Below are calculated lattice parameter a and Young's modulus for 6 crystals of space group Pmmm that contain carbon. Method: PET-OMat-S, program: UPET 0.3.1.

| crystal | a (Å) | Young's modulus (GPa) |
|---|---|---|
| HfTa3C4 | 3.1916 | 458.3 |
| TiTa2VC4 | 3.1006 | 447.5 |
| Cr3FeC4 | 2.8735 | 419.9 |
| NbCr3C4 | 2.9941 | 336.9 |
| ErScC4 | 2.7252 | 233.9 |
| ErHfC4 | 2.7241 | 192.6 |

Crystals with a larger lattice parameter a mostly have a higher Young's modulus as well, though not in every case. Compare NbCr3C4 and Cr3FeC4: NbCr3C4 has a lattice parameter a of 2.9941 Å and Cr3FeC4 one of 2.8735 Å, so NbCr3C4 has the larger lattice parameter a. Its Young's modulus is lower, though: 336.9 GPa for NbCr3C4, 419.9 GPa for Cr3FeC4. The lattice parameter a runs from 2.7241 Å for ErHfC4 up to 3.1916 Å for HfTa3C4.